**Crystals of space group Fddd that contain oxygen compared by minimum direct gap and lattice parameter c**

This table gives the minimum direct gap and lattice parameter c of 6 crystals of space group Fddd that contain oxygen. The figures were calculated, using r2SCAN within VASP.

```
crystal  minimum direct gap (eV)  c (Å)
SnO2                         2.7  17.24
Ag2SO4                       1.9  12.52
Na2SO4                       6.0  12.22
Na2SeO4                      4.3  12.53
SiO2                         6.4  14.74
BiOF                         3.7  11.41
```

For the lattice parameter c, the extremes are SnO2 (17.24 Å) and BiOF (11.41 Å), the former being the largest and the latter the smallest. The lattice parameter c and the minimum direct gap show no obvious connection across these crystals. The lattice parameter c hardly separates Ag2SO4 (12.52 Å) from Na2SeO4 (12.53 Å). The minimum direct gap, by contrast, does: 1.9 eV against 4.3 eV.